**Crystals that contain indium: band gap, volume per atom and density**

For a first look at crystals that contain indium, the table shows the band gap, volume per atom and density of 8 of them, as calculated with HISS in the unnamed code. Unlike the other columns, the mean atomic mass is not calculated from the crystal structure but from the formula alone.

```
crystal       structure  band gap (eV)  mean atomic mass (u)  volume per atom (Å³)  density (g/cm³)
Sc2Ga2InN5         C2/m            3.8                 41.42                 10.63            6.468
ScIn3N4           P-43m            2.8                 55.68                 14.92            6.199
AlIn3N4           P-43m            2.4                 53.43                 13.74            6.455
Y2Sc2InN5          C2/m            2.3                 45.26                 12.76            5.890
In3BN4            P-43m            1.6                 51.41                 12.14            7.035
In2Co              Fddd            0.0                 96.19                 17.57            9.088
InNi4Sn2Sb       I4/mmm            0.0                 88.60                 17.44            8.435
InBi        zinc blende            0.0                161.90                 37.51            7.167
```

The highest density belongs to In2Co (9.088 g/cm³), and the lowest to Y2Sc2InN5 (5.890 g/cm³). As a general tendency, the density is lower where the band gap is larger. Here is one case that does not fit: the band gap is 3.8 eV for Sc2Ga2InN5 and 2.3 eV for Y2Sc2InN5, while the density is 6.468 g/cm³ for Sc2Ga2InN5 and 5.890 g/cm³ for Y2Sc2InN5, so Sc2Ga2InN5 has the higher density of the two. The 5 crystals that contain nitrogen have a mean density of 6.409 g/cm³. For the others, the mean is 8.230 g/cm³.